Distance to the site's neighbours, change in volume per atom and maximum gap near the Fermi level of point defects in crystals that contain oxygen

This table lists the distance to the site's neighbours, change in volume per atom and maximum gap near the Fermi level of 9 point defects in crystals that contain oxygen, calculated with PBE in CP2K.

| crystal | crystal structure | defect | mean distance to neighbours (Å) | change in volume (%) | max. gap near the Fermi level (eV) |
|---|---|---|---|---|---|
| SiO2 | P4_2/mnm | Sn-doped, cell of 48 atoms | 2.00 | 3.39 | 4.23 |
| ZrHfO4 | P-4m2 | 6.25% F | 2.19 | 0.86 | 3.44 |
| LaCuSO | P4/nmm | 12.5% As | 2.45 | 1.22 | 1.59 |
| WO3 | P4/nmm | 25% Nb | 1.99 | 2.25 | 1.04 |
| SrTiO3 | cubic perovskite | Rb-doped, cell of 40 atoms | 2.87 | 0.70 | 1.80 |
| ZnAl4SnO8 | C2/m | 6.25% N | 1.94 | −1.17 | 1.14 |
| LaNbO4 | I4_1/a | Y-doped, cell of 24 atoms | 2.42 | −3.44 | 3.95 |
| HfO2 | Pca2_1 | 25% Zr | 2.18 | 1.16 | 4.11 |
| ZrTiPb2O6 | P4mm | 16.7% P | 2.58 | 19.41 | 0.74 |

Sn-doped SiO2 shows the largest maximum gap near the Fermi level in the set, 4.23 eV, while ZrTiPb2O6 with 16.7% P shows the smallest, 0.74 eV. The values of the maximum gap near the Fermi level and of the change in volume per atom appear unrelated across these crystals.